Crystals of space group Cmmm: shear modulus and density

The shear modulus and density of 12 crystals of space group Cmmm were calculated with PET-OMAD-S. The program was UPET 0.3.1. The results are in the table. The mean atomic mass needs no calculation of the crystal. The formula is enough.

| crystal | mean atomic mass (u) | shear modulus (GPa) | density (g/cm³) |
|---|---|---|---|
| Ta5WC6 | 97 | 151.7 | 14.83 |
| NbSi | 60 | 66.5 | 6.50 |
| NbAl | 60 | 57.7 | 6.06 |
| NbWO4 | 57 | 114.7 | 8.33 |
| ZrNb7N8 | 53 | 141.7 | 8.33 |
| Ta2MoO8 | 53 | 73.1 | 6.43 |
| VWO4 | 50 | 128.3 | 8.05 |
| TiWO4 | 49 | 94.2 | 7.62 |
| BaLaAl8 | 49 | 16.7 | 3.76 |
| ScZrNi4Si4 | 48 | 64.3 | 5.95 |
| K6BrCl5 | 41 | 10.7 | 2.53 |
| Cr2MoO9 | 29 | 103.4 | 3.58 |

- Of all the crystals, Ta5WC6 has the highest shear modulus. It is 151.7 GPa. At the other end stands K6BrCl5, with 10.7 GPa.
- The density and the shear modulus mostly rise together. A crystal with a higher density usually has a higher shear modulus.
- Compare NbSi and Cr2MoO9. The density is higher for NbSi, 6.50 g/cm³ against 3.58 g/cm³. Still, the shear modulus of NbSi is lower, 66.5 GPa against 103.4 GPa.